Below you find the density, minimum optical phonon frequency, volume per atom and Young's modulus for 10 crystals that contain nitrogen. The numbers are calculated values. We used PET-OMAD-S in UPET 0.3.1.

| crystal | density (g/cm³) | min. optical phonon at Γ (cm⁻¹) | volume per atom (Å³) | Young's modulus (GPa) |
|---|---|---|---|---|
| InBSbN (P3m1) | 6.37 | 67.7 | 17.039 | 109.2 |
| Y2C3N6 (C2/m) | 3.60 | 106.8 | 12.496 | 118.2 |
| YAl2GaN4 (P-42m) | 4.50 | 146.3 | 12.398 | 130.2 |
| ScAl2In2N5 (I-4m2) | 5.06 | 84.0 | 13.079 | 170.8 |
| AlGaInN3 (P3m1) | 5.66 | 86.6 | 12.399 | 203.1 |
| Mg4Si2GeSnN8 (P1) | 4.05 | 148.7 | 11.702 | 212.7 |
| Nb2SiN (P4/mmm) | 6.91 | -188.2 | 13.697 | 217.2 |
| Zr2Hf2N3 (R3m) | 10.43 | 73.6 | 13.227 | 248.1 |
| Y6ScAlN8 (C2/m) | 5.65 | -52.4 | 13.167 | 272.8 |
| Hf2NbCN2 (Imm2) | 11.95 | 127.0 | 11.344 | 397.0 |

Mg4Si2GeSnN8 has the highest minimum optical phonon frequency in the table, at 148.7 cm⁻¹. Nb2SiN has the lowest minimum optical phonon frequency, at -188.2 cm⁻¹. In most cases a larger volume per atom goes with a lower minimum optical phonon frequency. InBSbN and Nb2SiN break the pattern. InBSbN has the larger volume per atom, at 17.039 Å³ against 13.697 Å³. Its minimum optical phonon frequency, 67.7 cm⁻¹, is higher than the -188.2 cm⁻¹ of Nb2SiN.

In the phonon table, watch for negative numbers. Each one stands for an imaginary frequency. If any appear, the structure is not stable in this form.